**Computed volume per atom and formation energy for a set of crystals that contain zinc**

For each of 9 crystals that contain zinc, the volume per atom and formation energy were calculated using SevenNet-l3i5 as implemented in SevenNet, and the results are collected in the following table.

```
crystal	structure	volume per atom (Å³)	formation energy (eV/atom)
Mg3ZnS4	P4/mmm	17.6	-1.184
ZnSiAsP	R3m	20.9	-0.019
Zn3SiO5	R3m	11.8	-1.707
ZnCdO2	R3m	14.6	-1.170
Mg5ZnO6	R3	12.3	-2.430
Sr2ZnReO6	Fm-3m	12.9	-2.134
CaZnO2	R3m	15.1	-2.034
ZnSnO3	R32	11.9	-1.501
Zn3P2	Pn-3m	18.7	-0.022
```

ZnSiAsP shows the largest volume per atom of all entries, 20.9 Å³. At the other end of the range lies Zn3SiO5, with 11.8 Å³. Crystals with a higher formation energy generally also have a larger volume per atom, although the trend is not without exceptions. The trend does not hold for Zn3SiO5 and Mg5ZnO6. The formation energy is higher for Zn3SiO5 (-1.707 eV/atom) than for Mg5ZnO6 (-2.430 eV/atom), but the volume per atom of Zn3SiO5, 11.8 Å³, is smaller than the 12.3 Å³ of Mg5ZnO6. Of the crystals listed, 6 contain oxygen. Their volume per atom averages 13.1 Å³, whereas the remaining crystals average 19.1 Å³.